Values of change in volume per atom, distance to the site's neighbours and density of states near the Fermi level were calculated for 7 point defects in crystals that contain aluminium using PBE in CP2K 2026.2 and are tabulated here.

| crystal | crystal structure | defect | change in volume (%) | mean distance to neighbours (Å) | DOS within 0.4 eV of the Fermi level (states/eV per atom) |
|---|---|---|---|---|---|
| Al4CuIr | I422 | Ni-doped, cell of 24 atoms | -1.54 | 2.5261 | 0.40 |
| Zr10AlGaSn6 | P-31m | 10% Hf | -0.31 | 3.0536 | 0.62 |
| Al3Co | Cu3Au type | 25% Ni | 0.85 | 2.6944 | 0.45 |
| BaAl2P2 | P6_3/mmc | 25% Ge | 3.23 | 2.5013 | 0.28 |
| Al2CoAg | P4/mmm | 25% Ge, −2.4% biaxial strain in the (001) plane | 3.88 | 2.4635 | 0.45 |
| AlTlNi6N2 | P4/mmm | 16.7% Zn | 6.47 | 2.0795 | 0.63 |
| Al5Ga2 | R-3m | 5% Pb | 6.83 | 3.2422 | 0.39 |

No consistent trend links the change in volume per atom to the distance to the site's neighbours across these crystals. The largest and smallest values of change in volume per atom are found for Al5Ga2 with 5% Pb (6.83 %) and Ni-doped Al4CuIr (-1.54 %) respectively.